The following table covers 10 crystals that contain zinc. It shows their calculated formation energies, obtained with RPA@r2SCAN in VASP. The atomic positions and cell shapes had already been relaxed with r2SCAN. The present calculations start from those structures. One column needs no calculation at all. The mean atomic mass comes straight from the chemical formula.

| crystal | structure | formation energy (eV/atom) | mean atomic mass (u) |
|---|---|---|---|
| ZnTe | zinc blende | -0.6176 | 96.49 |
| ZnTe | rock salt | -0.2801 | 96.49 |
| ZnInPTe | R3m | -0.4467 | 84.69 |
| ZnAlSbSe | R3m | -0.5851 | 73.27 |
| ZnNiCu2 | P4/mmm | -0.1286 | 62.79 |
| HfZnO3 | R-3 | -2.8531 | 58.37 |
| TiZn | CsCl type | -0.1897 | 56.62 |
| SrZn2O3 | Immm | -2.1432 | 44.40 |
| TiZn2SnO6 | R3 | -2.1900 | 39.33 |
| ZnSiP2 | I-42d | -0.3988 | 38.85 |

Knowing the formation energy of a crystal here tells us little about its mean atomic mass. The two are not clearly related. Of all the crystals here, ZnNiCu2 has the highest formation energy, with -0.1286 eV/atom. The lowest formation energy is found for HfZnO3, with -2.8531 eV/atom.